Below are the mean nearest-neighbour distance, formation energy and density of 9 crystals that contain molybdenum. They come from PBE+D3(BJ) calculations in VASP. These calculations do not show whether all of these crystals can be made. Some exist only on paper.

```json
[
  {"crystal": "TaMo3Se8 (P-6m2)", "mean nearest-neighbour distance (Å)": 2.545, "formation energy (eV/atom)": -0.7000, "density (g/cm³)": 7.57},
  {"crystal": "NbReMo2S8 (Imm2)", "mean nearest-neighbour distance (Å)": 2.399, "formation energy (eV/atom)": -1.0098, "density (g/cm³)": 5.77},
  {"crystal": "V2WMoS8 (P3m1)", "mean nearest-neighbour distance (Å)": 2.371, "formation energy (eV/atom)": -0.9837, "density (g/cm³)": 5.23},
  {"crystal": "Mo8TeSe3 (P3m1)", "mean nearest-neighbour distance (Å)": 2.579, "formation energy (eV/atom)": 0.2232, "density (g/cm³)": 9.35},
  {"crystal": "TiMoSeS3 (P3m1)", "mean nearest-neighbour distance (Å)": 2.431, "formation energy (eV/atom)": -1.0489, "density (g/cm³)": 4.83},
  {"crystal": "NbMo3SeS7 (P3m1)", "mean nearest-neighbour distance (Å)": 2.426, "formation energy (eV/atom)": -0.9933, "density (g/cm³)": 5.30},
  {"crystal": "Nb3MoSe3S5 (Pm)", "mean nearest-neighbour distance (Å)": 2.475, "formation energy (eV/atom)": -0.9959, "density (g/cm³)": 5.55},
  {"crystal": "NbMo2Se3S3 (P3m1)", "mean nearest-neighbour distance (Å)": 2.464, "formation energy (eV/atom)": -0.8879, "density (g/cm³)": 6.10},
  {"crystal": "WMoSn2S8 (Pmm2)", "mean nearest-neighbour distance (Å)": 2.436, "formation energy (eV/atom)": -0.4305, "density (g/cm³)": 5.48}
]
```

In most cases, a higher density goes with a larger mean nearest-neighbour distance. An exception is NbReMo2S8. Its density of 5.77 g/cm³ is higher than the 4.83 g/cm³ of TiMoSeS3. Its mean nearest-neighbour distance of 2.399 Å is smaller than the 2.431 Å of TiMoSeS3. The largest mean nearest-neighbour distance in the table belongs to Mo8TeSe3 (2.579 Å). The smallest mean nearest-neighbour distance belongs to V2WMoS8 (2.371 Å).